### Table: band gaps, crystals of space group P6_3/mmc

Calculated band gaps for 8 crystals of space group P6_3/mmc (rSCAN, VASP). All crystal structures had first been relaxed with PBE. Mean atomic masses were taken from the formulae and are not outputs of the runs.

| crystal | band gap (eV) | mean atomic mass (u) |
|---|---|---|
| GeO2 | 3.30 | 34.9 |
| CaMnN2 | 0.32 | 30.8 |
| Ge | 0.00 | 72.6 |
| SiSe2 | 0.00 | 62.0 |
| SnO2 | 2.02 | 50.2 |
| Ag | 0.00 | 107.9 |
| SiO2 | 5.97 | 20.0 |
| WN2 | 1.35 | 70.6 |

There is a general tendency here for a higher mean atomic mass to go with a smaller band gap. Compare SnO2 with CaMnN2: SnO2 has the higher mean atomic mass (50.2 u against 30.8 u) but the larger band gap (2.02 eV against 0.32 eV).